# The density of states near the Fermi level, degree of spin polarisation near the Fermi level and net spin moment per atom of crystals that contain boron

The table below holds the density of states near the Fermi level, degree of spin polarisation near the Fermi level and net spin moment per atom of 12 crystals that contain boron, obtained from LDA calculations performed in VASP. The structures used here were obtained from an earlier relaxation with PBE. The mean atomic mass requires no calculation, as the formula determines it.

```
crystal,structure,DOS within 0.2 eV of the Fermi level (states/eV per atom),degree of spin polarisation (%),net moment per atom (μB),mean atomic mass (u)
VMnB4,Pmmm,0.436,2.6,0.240,24.9
FeNiB,Fmmm,0.974,12.6,0.483,41.8
FeBC,P6_3mc,0.598,21.3,0.777,26.2
Mn4AlGaB4,C2/m,0.689,21.7,0.124,36.0
FeCoNi2B2,Fmm2,1.048,33.7,0.419,42.3
FePtB,Fmmm,0.757,35.6,0.748,87.2
Al2CoB6,R-3m,0.450,51.8,0.162,19.8
Al2FeB6,R-3m,0.182,58.1,0.219,19.4
MnAl2B6,R-3m,0.369,74.0,0.106,19.3
FeB,Pnma,0.832,76.7,0.549,33.3
VMnB2S6,R-3,0.480,89.4,0.601,32.0
VMnB2O6,R-3,0.501,100.0,0.600,22.3
```

The density of states near the Fermi level spans from 0.182 states/eV per atom for Al2FeB6 to 1.048 states/eV per atom for FeCoNi2B2. A higher mean atomic mass mostly goes with a higher density of states near the Fermi level.

The trend does not hold for FePtB and FeNiB. Although the mean atomic mass of FePtB is higher (87.2 u versus 41.8 u), its density of states near the Fermi level, 0.757 states/eV per atom, is lower than that of FeNiB, 0.974 states/eV per atom. The mean density of states near the Fermi level is 0.422 states/eV per atom among the 4 crystals that contain aluminium and 0.703 states/eV per atom among the others.